# Debye temperature, formation energy and shear modulus of crystals of space group C2

The table below lists the Debye temperature, formation energy and shear modulus of 20 crystals of space group C2, calculated with SevenNet-0 in SevenNet.

| crystal | elastic Debye temperature (K) | formation energy (eV/atom) | shear modulus (GPa) |
|---|---|---|---|
| CoCu | 342.5 | 0.14 | 47.0 |
| Co4RuMo3 | 327.1 | 0.02 | 51.8 |
| Si5SnC6 | 771.2 | −0.07 | 110.4 |
| Mg2Ge2As3P | 237.1 | −0.30 | 16.0 |
| Mg2Ge2AsP3 | 286.2 | −0.32 | 19.2 |
| Si3Sn3N8 | 504.8 | −0.34 | 64.8 |
| In2Ag2Se3S | 160.8 | −0.43 | 11.2 |
| Si3Ge2SnN8 | 646.7 | −0.44 | 91.9 |
| Li2Ga2Se3S | 239.7 | −0.94 | 16.0 |
| SnC2O6 | 374.1 | −1.11 | 25.1 |
| Y2Sc4AlIn3N10 | 537.4 | −1.12 | 81.6 |
| Hf3Si3N8 | 451.1 | −1.26 | 69.7 |
| Li2Ga2TeO3 | 261.6 | −1.57 | 15.9 |
| Ge2SnO6 | 261.2 | −1.58 | 16.6 |
| CdSi2SnO7 | 490.6 | −2.21 | 56.3 |
| Al2BBiO6 | 393.8 | −2.38 | 37.4 |
| HfCdSi2O7 | 455.7 | −2.76 | 55.5 |
| Y2TaNbO8 | 435.1 | −3.21 | 58.6 |
| LaYSi2O7 | 454.6 | −3.25 | 45.8 |
| LuYSi2O7 | 489.3 | −3.29 | 59.7 |

Of all the crystals here, CoCu has the highest formation energy (0.14 eV/atom), while LuYSi2O7 has the lowest (−3.29 eV/atom). In this table, the formation energy and the Debye temperature are not related in any clear way. On average, the formation energy is −2.37 eV/atom for the 9 crystals that contain oxygen and −0.46 eV/atom for the remaining ones. These results don't settle whether the crystals can be made. Some of them exist only on paper.